### Table of density of states near the Fermi level, formation energy, density and volume per atom: crystals that contain tungsten

The density of states near the Fermi level, formation energy, density and volume per atom below were calculated for 9 crystals that contain tungsten with AM05, using VASP.

```
crystal   structure  DOS within 0.2 eV of the Fermi level (states/eV per atom)  formation energy (eV/atom)  density (g/cm³)  volume per atom (Å³)
Ba2MgWS6      Fm-3m                                                      0.247                      −1.173              5.0                  22.6
Nb3W5           R32                                                      0.774                       0.080             15.0                  16.5
TaWMo          P3m1                                                      0.457                      −0.099             15.9                  16.0
TiTaW2         P4mm                                                      1.098                      −0.011             15.5                  16.0
W5Mo3           R32                                                      0.467                       0.089             15.9                  15.8
WMo            Cmmm                                                      0.523                      −0.008             15.0                  15.5
ZrTiWSi6         P2                                                      0.258                      −0.615              6.4                  14.3
W2Si3Ge        Amm2                                                      0.105                      −0.369             10.6                  13.6
AlCu2W       P4/mmm                                                      0.250                       0.054             10.9                  12.9
```

The formation energy is highest for W5Mo3, at 0.089 eV/atom, and lowest for Ba2MgWS6, at −1.173 eV/atom. A higher density tends to go with a higher formation energy. Compare TaWMo with Nb3W5. With 15.9 g/cm³, TaWMo has the higher density (against 15.0 g/cm³), yet its formation energy of −0.099 eV/atom is lower than the 0.080 eV/atom of Nb3W5. The tendency also fails for TiTaW2 and AlCu2W. Although the density of TiTaW2 is higher (15.5 g/cm³ against 10.9 g/cm³), its formation energy is lower (−0.011 eV/atom against 0.054 eV/atom).